A table of maximum atomic spin moment and density of states near the Fermi level for point defects in crystals that contain cobalt

Using r2SCAN+rVV10 in the unnamed code, we calculated the maximum atomic spin moment and density of states near the Fermi level of 9 point defects in crystals that contain cobalt, and the results are listed below.

| crystal | crystal structure | defect | max. spin moment of an atom (μB) | DOS within 0.4 eV of the Fermi level (states/eV per atom) |
|---|---|---|---|---|
| TaCo2 | cubic Laves | Pd-doped, cell of 24 atoms | 1.6 | 1.052 |
| CoRh | R-3m | Au-doped, cell of 32 atoms | 2.2 | 0.960 |
| CoNiCu2 | Cm | Ir-doped, cell of 24 atoms | 2.0 | 0.699 |
| Co3Mo | P6_3/mmc | Ru-doped, cell of 24 atoms | 1.0 | 0.691 |
| Co | fcc | 12.5% Hf | 2.0 | 0.598 |
| MnCo2Sn | Heusler | Bi-doped, cell of 32 atoms | 3.5 | 0.479 |
| FeCo2Si | Heusler | Cu-doped, cell of 32 atoms | 3.1 | 0.316 |
| CoPtO2 | R-3m | 14.3% Ni | 1.4 | 0.240 |
| CoPdO2 | R-3m | Cu-doped, cell of 28 atoms | 0.9 | 0.213 |

At the top end of the maximum atomic spin moment range sits Bi-doped MnCo2Sn with 3.5 μB, and at the bottom end sits Cu-doped CoPdO2 with 0.9 μB. Knowing the maximum atomic spin moment of a crystal in this set tells you little about its density of states near the Fermi level.